Crystals of space group P-43m: calculated band gap and mean nearest-neighbour distance

The following table gives the band gap and mean nearest-neighbour distance for 15 crystals of space group P-43m. These values come from r2SCAN+rVV10 calculations carried out in VASP.

| crystal | band gap (eV) | mean nearest-neighbour distance (Å) |
|---|---|---|
| GaIn3N4 | 0.3 | 2.042 |
| Mg4HfN4 | 3.0 | 2.094 |
| LaSc3N4 | 2.4 | 2.163 |
| SiBr4 | 3.9 | 2.195 |
| GeBr4 | 2.6 | 2.283 |
| Y4MgP4O | 0.4 | 2.301 |
| Zn4SeS3 | 2.4 | 2.344 |
| Si5Ge3 | 0.7 | 2.375 |
| La4MgP4O | 0.5 | 2.409 |
| HfBr4 | 4.3 | 2.444 |
| SnBr4 | 2.2 | 2.458 |
| Zn4Te3S | 1.5 | 2.480 |
| Al4Sb3P | 1.2 | 2.517 |
| PbBr4 | 0.6 | 2.559 |
| Na2Mg3Te4 | 2.7 | 2.873 |

The largest mean nearest-neighbour distance in the set belongs to Na2Mg3Te4, at 2.873 Å, while GaIn3N4 has the smallest mean nearest-neighbour distance, at 2.042 Å. Across these crystals, the band gap does not follow the mean nearest-neighbour distance in any clear way.